Band gap, electron affinity and surface energy of films that contain cadmium from calculation

The table lists 10 films that contain cadmium with their band gap, electron affinity and surface energy, calculated with PBE in VASP.

\begin{tabular}{lrrrrr}
\hline
crystal & crystal structure & film & band gap (eV) & electron affinity (eV) & surface energy (J/m²) \\
\hline
Be2Cd2TeS3(11-20) & P3m1 & 3.9 Å & 2.71 & 3.3 & -0.1 \\
Cd4SeS3(11-20) & P3m1 & 4.2 Å & 2.29 & 3.8 & 0.2 \\
Zn2CdSe2S(010) & Cm & 4.1 Å & 2.28 & 3.6 & 0.2 \\
Zn2CdSeS2(100) & Imm2 & 6.0 Å & 1.88 & 3.9 & 0.4 \\
ZnCdSe2(11-20) & R3m & 12.6 Å & 1.31 & 4.4 & 0.2 \\
CdHgS2(11-20) & R3m & 8.4 Å & 1.15 & 4.7 & 0.2 \\
BaCd2BiSb(11-20) & P3m1 & 4.9 Å & 1.09 & 3.0 & 0.3 \\
Mg5CdO6(100) & C2/m & 13.9 Å & 1.06 & 3.4 & 2.2 \\
Mg2ZnCdO4(110) & P4mm & 11.1 Å & 0.93 & 3.8 & 0.5 \\
CdPb3S4(11-20) & R-3m & 6.2 Å & 0.50 & 4.3 & 0.4 \\
\hline
\end{tabular}

Mg5CdO6(100) has the highest surface energy in the table, 2.2 J/m², and Be2Cd2TeS3(11-20) the lowest, -0.1 J/m². The band gap and the surface energy tend to move in opposite directions: a larger band gap usually means a lower surface energy. For Zn2CdSeS2(100) and CdHgS2(11-20), the band gap is 1.88 eV and 1.15 eV, and the surface energy is 0.4 J/m² and 0.2 J/m². Here the crystal with the larger band gap has the higher surface energy, against the tendency.